For 8 crystals of space group P3m1 we compute the Debye temperature, maximum zone-centre phonon frequency without LO shift, elastic constant C44 and Poisson's ratio with PET-OMat-S in UPET 0.3.1. The table gives the values.

```
crystal    elastic Debye temperature (K)  max. phonon at Γ, no LO shift (cm⁻¹)  C44 (GPa)  Poisson's ratio
RuW3N4                            346.50                                 706.3       45.6            0.380
ZrMo2CN2                          460.91                                 630.8       47.3            0.374
Si5Ge                             543.07                                 493.2       52.4            0.214
Al2Cu3Ag                          230.93                                 303.0       15.2            0.419
Cd4TeSe2S                         184.26                                 257.0       13.6            0.340
FeNiPt                            357.85                                 278.0       68.5            0.311
TiTaCo9W                          481.02                                 279.2      106.5            0.265
Cd2AsCl                           142.81                                 202.0        4.9            0.348
```

Crystals with a higher Debye temperature mostly have a higher elastic constant C44 as well. A comparison of ZrMo2CN2 and FeNiPt runs against this tendency. ZrMo2CN2 has the higher Debye temperature of the two (460.91 K against 357.85 K), while its elastic constant C44 (47.3 GPa) is lower than that of FeNiPt (68.5 GPa). The elastic constant C44 is highest for TiTaCo9W, at 106.5 GPa, and lowest for Cd2AsCl, at 4.9 GPa.